**Summary of band gaps for crystals that contain lanthanum**

The following table gives band gaps for 10 crystals that contain lanthanum. These are calculated values, obtained with Quantum ESPRESSO at the WC level. Before these calculations, all structures had been relaxed using PBE. Mean atomic masses are taken from the formulae rather than from the calculations.

| crystal | structure | mean atomic mass (u) | band gap (eV) |
|---|---|---|---|
| LaYAl2O6 | P4/mmm | 37.8 | 3.05 |
| LaYSc2O6 | P-6m2 | 41.4 | 3.15 |
| LaYTi2O6 | Pm | 42.0 | 0.00 |
| LaAlO3 | P3m1 | 42.8 | 1.95 |
| La2CrFeO6 | R-3 | 48.2 | 0.00 |
| LaLu2ScO6 | P3m1 | 63.0 | 3.55 |
| LaNiSi2 | Cmcm | 63.4 | 0.00 |
| La2LuYO6 | P3m1 | 63.8 | 3.39 |
| LaCuPCl | R3m | 67.2 | 1.84 |
| LaPd2Ge2 | I4/mmm | 99.4 | 0.00 |

For the 7 entries that contain oxygen, the mean band gap is 2.16 eV. The remaining entries have a mean of 0.61 eV. The band gap and the mean atomic mass do not appear to be related in any consistent way here.

These results say nothing about whether every crystal listed can be synthesised. Some are known only from calculation.